For 9 crystals that contain oxygen, we worked out the band gaps. The method was HSE06@PBE, and the program was GPAW. The table shows the values. The crystal structures were relaxed with PBEsol before these calculations. We did not calculate the mean atomic mass. It comes directly from the formula of each crystal.

```
crystal    structure  band gap (eV)  mean atomic mass (u)
Hf2Sb2O7       Fd-3m          3.289                  64.8
Ta3NbO10        P4mm          3.183                  56.8
K3NaBr2O        I4mm          2.580                  45.2
HfSi2GeO8       Cmm2          4.601                  36.3
NbInSi2O8      I-4m2          5.106                  32.7
Na6BrClO2      Fm-3m          3.580                  28.5
Li2AlGaO4       C2/m          6.579                  21.8
NaClO4          Cmcm          7.796                  20.4
KBe2BO3F2        R32          8.031                  17.1
```

There is a trend in the table. Crystals with a larger band gap tend to have a lower mean atomic mass. Hf2Sb2O7 and K3NaBr2O go against this trend. The band gap of Hf2Sb2O7 is larger (3.289 eV against 2.580 eV). But its mean atomic mass is higher (64.8 u against 45.2 u). KBe2BO3F2 has the largest band gap in the table, at 8.031 eV. K3NaBr2O has the smallest band gap, at 2.580 eV.

Not all of these crystals may be possible to make. Calculations like these cannot tell. Some exist only on paper.